Here we have calculated the minimum optical phonon frequency, elastic constant C13, density and elastic constant C33 for 14 crystals that contain bromine, using SevenNet-l3i5 as the method and SevenNet as the program, and collected the results in a table.

| crystal | structure | min. optical phonon at Γ (cm⁻¹) | C13 (GPa) | density (g/cm³) | C33 (GPa) |
|---|---|---|---|---|---|
| Cs2RbBr3 | I4/mmm | 14.23 | 4 | 3.4 | 23 |
| Cs4NbAlBr12 | R-3m | 14.08 | 4 | 3.7 | 10 |
| Cs2TiI3Br3 | R3m | 19.32 | 5 | 4.1 | 14 |
| Cs2AgPBr6 | P4/mmm | -238.69 | 10 | 4.4 | 28 |
| KTlBr2 | P-3m1 | 32.02 | 12 | 4.3 | 26 |
| LiNiBrO6 | P312 | 78.95 | 13 | 4.1 | 60 |
| RbAgBr2 | P-3m1 | 25.66 | 16 | 4.5 | 39 |
| KAgBr2 | P-3m1 | 35.98 | 17 | 4.2 | 39 |
| Mg4AsBr5 | P-62m | 36.75 | 17 | 3.2 | 75 |
| Mg2SnPBr3 | P4/mmm | 35.00 | 24 | 4.0 | 106 |
| LiCuBr2 | P4/mmm | -47.85 | 31 | 4.8 | 40 |
| Fe2AsBr | P-6m2 | -87.70 | 31 | 6.7 | 124 |
| Cd4CBr4 | I4/mmm | 23.33 | 38 | 6.3 | 81 |
| Cu2BrN | P-4m2 | 62.96 | 76 | 5.4 | 145 |

There is a clear trend between the elastic constant C33 and the elastic constant C13. On the whole, the crystals with a higher elastic constant C33 also show a higher elastic constant C13. An exception can be found in LiNiBrO6 and KAgBr2. With 60 GPa, LiNiBrO6 has a higher elastic constant C33 than KAgBr2 with 39 GPa, yet its elastic constant C13 (13 GPa) is lower than the elastic constant C13 of KAgBr2 (17 GPa). Before moving on, check the sign of every phonon frequency in the table. A negative entry is the usual way of writing an imaginary frequency, and such a frequency means the structure is not stable in this form.